## Density and volume per atom of crystals of space group P2_13

Calculations with MACE-MPA-0, run in MACE 0.3.16, provide the density and volume per atom of the 18 crystals of space group P2_13 listed below. The mean atomic mass is obtained from the formula, not from the computational results.

\begin{tabular}{lrrr}
\hline
crystal & mean atomic mass (u) & density (g/cm³) & volume per atom (Å³) \\
\hline
PdSbSe & 102.4 & 7.8 & 21.79 \\
RhSn & 110.8 & 10.6 & 17.41 \\
PtSiS & 85.1 & 8.5 & 16.68 \\
SnSO & 55.6 & 5.8 & 15.97 \\
WGe & 128.2 & 13.7 & 15.57 \\
RhGe & 87.8 & 9.7 & 15.04 \\
PtSi & 111.6 & 12.5 & 14.84 \\
AlPd & 66.7 & 7.6 & 14.62 \\
MoSi & 62.0 & 7.1 & 14.59 \\
AlRu & 64.0 & 7.6 & 13.94 \\
IrSi & 110.2 & 13.9 & 13.19 \\
RuSi & 64.6 & 8.1 & 13.16 \\
RhSi & 65.5 & 8.3 & 13.10 \\
FeGe & 64.2 & 8.4 & 12.75 \\
CoGe & 65.8 & 8.8 & 12.39 \\
MnSi & 41.5 & 5.9 & 11.77 \\
LiCrF3 & 23.2 & 3.3 & 11.68 \\
CoSi & 43.5 & 6.7 & 10.74 \\
\hline
\end{tabular}

At the upper end of the range of volumes per atom stands PdSbSe with 21.79 Å³, and at the lower end CoSi with 10.74 Å³. A higher mean atomic mass is usually accompanied by a larger volume per atom in this table. Not every pair follows the trend. IrSi, whose mean atomic mass is higher than that of SnSO (110.2 u versus 55.6 u), has a volume per atom of 13.19 Å³, which is smaller than the 15.97 Å³ found for SnSO. In the series CoSi 10.74 Å³, RhSi 13.10 Å³, IrSi 13.19 Å³, where a single element is replaced by the next one down its group, the volume per atom increases at every step.